### Calculated density and formation energy for crystals of space group P3m1

Values of density and formation energy for 11 crystals of space group P3m1 are given below. They were computed with VASP using r2SCAN. Mean atomic masses are obtained from the formulas and are independent of the calculations.

| crystal | mean atomic mass (u) | density (g/cm³) | formation energy (eV/atom) |
|---|---|---|---|
| Hg3TeSe2 | 147.89 | 7.768 | −0.212 |
| MgBeHg2Te4 | 118.11 | 6.152 | −0.396 |
| Ge2Pb | 117.49 | 6.878 | 0.206 |
| Cd4HgSe5 | 104.51 | 5.965 | −0.647 |
| Ta2CN | 96.98 | 11.906 | −0.496 |
| TaGe2B | 84.25 | 8.171 | 0.276 |
| La2Lu2Y2O9 | 63.30 | 7.393 | −3.774 |
| Si5Ge2C3 | 32.17 | 3.823 | 0.264 |
| Al5InP2N4 | 30.64 | 3.662 | −0.915 |
| MgMnO2 | 27.81 | 3.655 | −2.386 |
| Al5BN6 | 19.15 | 3.278 | −1.463 |

The largest value of density belongs to Ta2CN (11.906 g/cm³), the smallest to Al5BN6 (3.278 g/cm³). In most cases, the higher the mean atomic mass, the higher the density. MgBeHg2Te4 and TaGe2B do not follow this tendency. The mean atomic mass of MgBeHg2Te4 is higher (118.11 u vs. 84.25 u), yet its density is lower than that of TaGe2B (6.152 g/cm³ vs. 8.171 g/cm³). MgBeHg2Te4 is less dense than TaGe2B even though its atoms are heavier. The reason is that they take up more room: 31.9 Å³ per atom against 17.1 Å³. The tendency also fails for Cd4HgSe5 relative to La2Lu2Y2O9. With mean atomic mass values of 104.51 u and 63.30 u, Cd4HgSe5 has the higher mean atomic mass, whereas its density of 5.965 g/cm³ is lower than the value of 7.393 g/cm³ for La2Lu2Y2O9. Density is lower for Cd4HgSe5 than for La2Lu2Y2O9. The atoms of Cd4HgSe5 are heavier, so this is due to their larger volume per atom: 29.1 Å³ against 14.2 Å³.